# Crystals that contain boron: calculated elastic constant C33, effective hole mass and electronic permittivity

We calculated elastic constant C33, effective hole mass and electronic permittivity for 10 crystals that contain boron. The method was PBEsol, and the program was the unnamed code.

```
crystal,structure,C33 (GPa),hole mass (mₑ),electronic relative permittivity
LiPbBO4,I-4,92.90,2.584,4.62
AlAg2BS4,I-4,106.95,0.838,7.04
GaAg2BS4,I-4,101.35,0.761,7.85
Al2GaB3N6,P3m1,664.23,0.703,5.09
AgBS2,I-42d,116.37,0.702,8.09
BN,wurtzite,1046.78,0.692,4.64
LiBS2,I-42d,83.31,0.475,5.58
AlCu2BSe4,I-4,121.84,0.395,9.12
LiAgB2Te4,I-4,64.17,0.317,9.82
B5SbAs3P,R3m,332.66,0.291,10.17
```

Knowing the elastic constant C33 of a crystal here says little about its electronic permittivity. For the 4 crystals that contain silver, the mean elastic constant C33 is 97.21 GPa. For the rest it is 390.29 GPa. BN has the highest elastic constant C33 in the table, at 1046.78 GPa. LiAgB2Te4 has the lowest, at 64.17 GPa.

Whether all of these crystals can be made is not shown by the calculations. Some exist only on paper.